Volume per atom and density across crystals that contain oxygen

This brief covers 10 crystals that contain oxygen. The volume per atom and density in the table come from my MACE-MPA-0 calculations in MACE 0.3.16. The column for mean atomic mass is derived from each formula, not computed.

```
crystal    structure  volume per atom (Å³)  mean atomic mass (u)  density (g/cm³)
Mg2ZrSnO6     P4/mmm                  13.6                  35.5              4.3
Mg3NiO4        Pm-3m                   9.6                  24.5              4.2
CaAgO2          Cmme                  13.8                  45.0              5.4
Sc2MoN2O2      P-6m2                  12.6                  35.1              4.6
Lu2Si2O7        C2/m                  12.7                  47.1              6.1
Hf2TiVO8        C222                  12.9                  48.6              6.2
WSiGeO6           P2                  17.5                  42.3              4.0
CaYGaO4         I4mm                  12.3                  37.5              5.1
MgCoO2            Cm                  12.2                  28.8              3.9
HfTiSn2O6       Pmm2                  14.2                  56.0              6.5
```

Where the volume per atom is larger, the mean atomic mass is usually higher too. Compare WSiGeO6 with Hf2TiVO8: WSiGeO6 has the larger volume per atom (17.5 Å³ versus 12.9 Å³), but a mean atomic mass (42.3 u) that is lower than that of Hf2TiVO8 (48.6 u). Likewise, Mg2ZrSnO6 and Lu2Si2O7 do not follow the pattern. The larger volume per atom belongs to Mg2ZrSnO6 (13.6 Å³ vs. 12.7 Å³ for Lu2Si2O7), while the mean atomic mass of Mg2ZrSnO6, 35.5 u, is lower than that of Lu2Si2O7, 47.1 u. Mean volume per atom: 11.8 Å³ for the 3 crystals that contain magnesium, 13.7 Å³ for all others. I find the largest volume per atom for WSiGeO6 (17.5 Å³) and the smallest for Mg3NiO4 (9.6 Å³).